**Minimum direct gaps calculated for crystals that contain sulfur**

Using Quantum ESPRESSO, we computed the minimum direct gaps of 11 crystals that contain sulfur at the revPBE+D3(BJ) level. The results are listed in the table. The structures entering the calculations were taken from an earlier relaxation with PBEsol. The mean atomic mass is determined by the composition and is therefore not an outcome of the calculations.

```
crystal            minimum direct gap (eV)  mean atomic mass (u)
Na2Li2SO (R-3m)                       2.03                  18.0
Zn4SiS6 (Cc)                          1.87                  43.8
Zn2SeS (Cm)                           1.83                  60.4
Zn4SnS6 (Cc)                          1.42                  52.1
Mg3Te2S (P-3m1)                       1.33                  60.0
MgPbSeS (R3m)                         1.24                  85.6
Ga2CS (R3m)                           1.23                  45.9
CdPbSeS (R3m)                         1.00                 107.7
Zn3Cd2SeS4 (R3m)                      0.97                  62.8
CuAgS (Cmcm)                          0.43                  67.8
Cd4Hg2SeS5 (P3m1)                     0.35                  90.8
```

Of all entries, the minimum direct gap is largest for Na2Li2SO, at 2.03 eV, and smallest for Cd4Hg2SeS5, at 0.35 eV. The minimum direct gap and the mean atomic mass are inversely correlated: where the minimum direct gap is larger, the mean atomic mass is usually lower. This trend is not without exceptions. Zn2SeS has a larger minimum direct gap than Ga2CS (1.83 eV against 1.23 eV), yet its mean atomic mass is higher (60.4 u against 45.9 u). A mean minimum direct gap of 0.77 eV is found for the 3 crystals that contain cadmium, and one of 1.42 eV for all others. A comparison of MgPbSeS and Ga2CS reveals a clear difference in mean atomic mass (85.6 u and 45.9 u) despite nearly equal values of the minimum direct gap (1.24 eV and 1.23 eV).